# Point defects in crystals that contain germanium: substitution energy, distance to the site's neighbours and change in volume per atom

The following data cover 12 point defects in crystals that contain germanium. Their substitution energy, distance to the site's neighbours and change in volume per atom were calculated with SevenNet-0, using SevenNet.

| crystal | crystal structure | defect | substitution energy (eV) | mean distance to neighbours (Å) | change in volume (%) |
|---|---|---|---|---|---|
| Si3Ge3N8 | Imm2 | Bi-doped, cell of 28 atoms | 3.5 | 2.113 | 5.2 |
| Hf6Ni16Ge7 | Fm-3m | In-doped, cell of 29 atoms | 0.9 | 2.511 | 1.7 |
| Zr2TiGeO8 | Pmmm | N-doped, cell of 36 atoms | 4.5 | 2.077 | 0.6 |
| Ti9WGe6 | Amm2 | Si-doped, cell of 32 atoms | −0.3 | 2.723 | −0.3 |
| Mg8SiGe3 | Pm-3m | Ca-doped, cell of 24 atoms | −0.4 | 2.882 | 2.8 |
| SiGe5 | P3m1 | B-doped, cell of 36 atoms | 1.3 | 2.162 | −2.4 |
| Si6GeSn | P-42m | Bi-doped, cell of 32 atoms | 0.7 | 2.659 | 0.7 |
| PtGe2 | Pnnm | Bi-doped, cell of 24 atoms | 0.3 | 2.829 | 2.9 |
| Ge3N4 | I-43d | Sb-doped, cell of 28 atoms | 1.9 | 2.056 | 2.7 |
| Ge | diamond | Si-doped, cell of 54 atoms | −0.1 | 2.444 | −0.4 |
| CaPd2Ge2 | I4/mmm | Pb-doped, cell of 25 atoms | 0.8 | 2.855 | 4.3 |
| PdPt3Si3Ge | Pm | Sb-doped, cell of 32 atoms | 0.4 | 2.867 | 2.1 |

Where the substitution energy is higher, the distance to the site's neighbours is generally smaller. One departure from the tendency involves Pb-doped CaPd2Ge2 and Si-doped Ge. Although Pb-doped CaPd2Ge2 has the higher substitution energy of the two, at 0.8 eV against −0.1 eV, its distance to the site's neighbours of 2.855 Å is larger than the 2.444 Å of Si-doped Ge. The values of substitution energy span the interval between Ca-doped Mg8SiGe3, with −0.4 eV, and N-doped Zr2TiGeO8, with 4.5 eV.

Each defect is neutral. Its energy is given for exchange of atoms with the pure elements.